# A data brief on point defects in crystals that contain gallium: change in volume per atom and distance to the site's neighbours

The change in volume per atom and distance to the site's neighbours shown for the following 14 point defects in crystals that contain gallium were obtained by calculation, with PBE as the method and VASP as the code.

```
crystal,crystal structure,defect,change in volume (%),mean distance to neighbours (Å)
AlGa,R-3m,"Sn-doped, cell of 32 atoms",2.631,3.0225
GaIn4As5,Imm2,20% Sn,4.277,2.8702
AlGa3Sb4,R3m,"Sn-doped, cell of 32 atoms",2.191,2.8661
SrGaSnH,P3m1,"Bi-doped, cell of 36 atoms",1.295,2.8189
Ga4InAs3P2,R3m,8.33% Bi,1.868,2.7110
GaInSbP,P3m1,12.5% Sn,1.643,2.7041
GaSb,zinc blende,12.5% Si,0.822,2.6955
AlGaBiSb,R3m,"Se-doped, cell of 28 atoms",-0.307,2.6829
Al5GaP6,Cm,"Sn-doped, cell of 36 atoms",2.177,2.6110
GaInAsP,R3m,"Mg-doped, cell of 28 atoms",-0.535,2.5401
Ga5SbAs2P2,R3m,"Zn-doped, cell of 30 atoms",-0.802,2.4897
GaAs,zinc blende,"P-doped, cell of 32 atoms",-0.816,2.4116
Al5GaN6,P3m1,5.56% C,1.059,1.9714
GaInO3,P6_3/mmc,"Ge-doped, cell of 30 atoms",1.095,1.9001
```

The largest distance to the site's neighbours in the table belongs to Sn-doped AlGa, at 3.0225 Å, and the smallest to Ge-doped GaInO3, at 1.9001 Å. In most cases, a crystal whose distance to the site's neighbours is larger also has a larger change in volume per atom. The trend does not hold for Mg-doped GaInAsP and Ge-doped GaInO3. Although Mg-doped GaInAsP has a larger distance to the site's neighbours (2.5401 Å versus 1.9001 Å), its change in volume per atom is smaller, at −0.535 % compared with 1.095 %.